Using r2SCAN as implemented in the unnamed plane-wave code, the mean nearest-neighbour distance and density of states near the Fermi level were computed for 11 crystals that contain platinum. The table summarizes these values.

<table>
<tr><th>crystal</th><th>structure</th><th>mean nearest-neighbour distance (Å)</th><th>DOS within 0.2 eV of the Fermi level (states/eV per atom)</th></tr>
<tr><td>CoPtSi2</td><td>Pmc2_1</td><td>2.286</td><td>0.195</td></tr>
<tr><td>Co2PtSi6</td><td>P-3m1</td><td>2.288</td><td>0.241</td></tr>
<tr><td>Ni4PtSi3</td><td>R3</td><td>2.290</td><td>0.455</td></tr>
<tr><td>PtIrSiGe</td><td>Pm</td><td>2.420</td><td>0.131</td></tr>
<tr><td>PdPtSi</td><td>P-62m</td><td>2.437</td><td>0.175</td></tr>
<tr><td>Cu4Pt</td><td>Immm</td><td>2.518</td><td>0.341</td></tr>
<tr><td>Nb3Pt3Si2GeSn</td><td>Pm</td><td>2.518</td><td>0.385</td></tr>
<tr><td>Al2CuPt</td><td>P3m1</td><td>2.536</td><td>0.318</td></tr>
<tr><td>AlCuPt</td><td>P3m1</td><td>2.549</td><td>0.418</td></tr>
<tr><td>PtRhRu2</td><td>I4/mmm</td><td>2.685</td><td>1.182</td></tr>
<tr><td>HgPtTeSe</td><td>P4/mmm</td><td>2.805</td><td>0.474</td></tr>
</table>

Crystals with a larger mean nearest-neighbour distance tend to have a higher density of states near the Fermi level as well, although the relation is not strict. The comparison of Al2CuPt with Ni4PtSi3 runs against this pattern. Although Al2CuPt has a larger mean nearest-neighbour distance (2.536 Å versus 2.290 Å), its density of states near the Fermi level of 0.318 states/eV per atom is lower than that of Ni4PtSi3 (0.455 states/eV per atom). Another case that runs against the tendency involves PtIrSiGe and CoPtSi2. The mean nearest-neighbour distance is larger for PtIrSiGe, at 2.420 Å, than for CoPtSi2, at 2.286 Å, whereas the density of states near the Fermi level is lower for PtIrSiGe (0.131 states/eV per atom) than for CoPtSi2 (0.195 states/eV per atom). The largest mean nearest-neighbour distance in the table belongs to HgPtTeSe (2.805 Å), while CoPtSi2 has the smallest (2.286 Å).